Band gap, electron affinity, mean nearest-neighbour distance and surface energy of films with (010) faces

Listed are 10 films with (010) faces together with their band gap, electron affinity, mean nearest-neighbour distance and surface energy. The values were calculated in VASP 6.6.1 with r2SCAN.

| crystal | crystal structure | film | band gap (eV) | electron affinity (eV) | mean nearest-neighbour distance (Å) | surface energy (J/m²) |
|---|---|---|---|---|---|---|
| Ga4Sb3As(010) | Cm | 8.5 Å | 0.91 | 3.94 | 2.544 | 0.553 |
| Ga3Sb2As(010) | Imm2 | 19.0 Å | 0.57 | 4.18 | 2.523 | 0.564 |
| Al2GaAs2P(010) | Imm2 | 11.9 Å | 1.43 | 4.11 | 2.388 | 0.891 |
| Al4As3P(010) | Cm | 4.0 Å | 2.40 | 3.61 | 2.342 | 0.694 |
| CuAgS(010) | Pnma | 7.9 Å | 1.81 | 3.77 | 2.268 | 0.307 |
| ZrHfO4(010) | Pmmn | 5.4 Å | 3.00 | 1.94 | 2.063 | 1.951 |
| HfO2(010) | P2_1/c | 7.7 Å | 2.36 | 1.53 | 2.002 | 2.886 |
| TiO2(010) | Pbca | 4.6 Å | 3.78 | 4.67 | 1.826 | 0.939 |
| SiGeN2O(010) | Cc | 11.3 Å | 2.93 | 3.90 | 1.681 | 2.006 |
| LiBO2(010) | P2_1/c | 6.6 Å | 5.96 | 0.71 | 1.480 | 0.704 |

The band gap and the mean nearest-neighbour distance tend to move in opposite directions: where the band gap is larger, the mean nearest-neighbour distance is mostly smaller. The tendency does not hold for Ga4Sb3As(010) and Ga3Sb2As(010). With a band gap of 0.91 eV, Ga4Sb3As(010) exceeds Ga3Sb2As(010) (0.57 eV) in this respect, but its mean nearest-neighbour distance of 2.544 Å is larger than that of Ga3Sb2As(010), which is 2.523 Å. For the subset of 3 crystals that contain gallium, the average band gap amounts to 0.97 eV, whereas the other crystals give an average of 3.18 eV.